### Calculated Debye temperature and longitudinal speed of sound of crystals of three elements

We calculated the Debye temperature and longitudinal speed of sound of 13 crystals of three elements. The method was MACE-MPA-0, and the runs were done in MACE.

| crystal | elastic Debye temperature (K) | longitudinal speed of sound (km/s) |
|---|---|---|
| MgBe3O4 (Cm) | 880.3 | 9.9 |
| NbRuSi (half-Heusler) | 451.1 | 7.2 |
| Ru2MoSi6 (I4/mmm) | 507.7 | 6.9 |
| Zr4MnAl7 (Amm2) | 486.9 | 6.6 |
| Co8CN (Fm-3m) | 552.0 | 6.5 |
| NiWSi2 (P4/mmm) | 359.3 | 5.8 |
| ScIn2N3 (Cc) | 377.9 | 5.6 |
| TaNbW4 (Cmmm) | 342.9 | 5.3 |
| Hf3W2N5 (R-3m) | 383.6 | 5.3 |
| Co2AgW (P4/mmm) | 340.4 | 4.9 |
| Co2CuPt (Cm) | 367.4 | 4.9 |
| AlInSe2 (P4/mmm) | 227.1 | 3.7 |
| K6BiAs (P4/mmm) | 139.3 | 2.7 |

The Debye temperature and the longitudinal speed of sound tend to move together. A higher Debye temperature usually comes with a higher longitudinal speed of sound. There can be exceptions. Not every pair follows this. For Co8CN, the Debye temperature is 552.0 K, above the 451.1 K of NbRuSi. But the longitudinal speed of sound of Co8CN is 6.5 km/s, which is lower than the 7.2 km/s of NbRuSi. MgBe3O4 has the highest longitudinal speed of sound here, 9.9 km/s. K6BiAs has the lowest, 2.7 km/s.